Computed elastic constant C33, minimum optical phonon frequency and Poisson's ratio across crystals of space group I-42d

This table collects 11 crystals of space group I-42d. Their elastic constant C33, minimum optical phonon frequency and Poisson's ratio were calculated with UPET at the PET-OMAD-S level.

```
crystal  C33 (GPa)  min. optical phonon at Γ (cm⁻¹)  Poisson's ratio
GaCuSe2         88                             59.9            0.319
InCuSe2         76                             53.5            0.350
LiAlS2          64                            127.2            0.297
AgGaS2          80                             35.2            0.365
CdCN2          150                             31.1            0.399
TlCuSe2         69                             44.7            0.352
TlCuTe2         57                             38.1            0.345
AlCuSe2         91                             59.1            0.331
LiInS2          55                             82.3            0.321
ZnSiSb2         78                             60.2            0.255
BeSnP2         119                             95.6            0.257
```

Crystals with a higher minimum optical phonon frequency tend to have a lower Poisson's ratio, though not in every case. An example that goes the other way: the minimum optical phonon frequency of LiAlS2 (127.2 cm⁻¹) is higher than that of ZnSiSb2 (60.2 cm⁻¹), and still LiAlS2 has a higher Poisson's ratio, 0.297 compared with 0.255.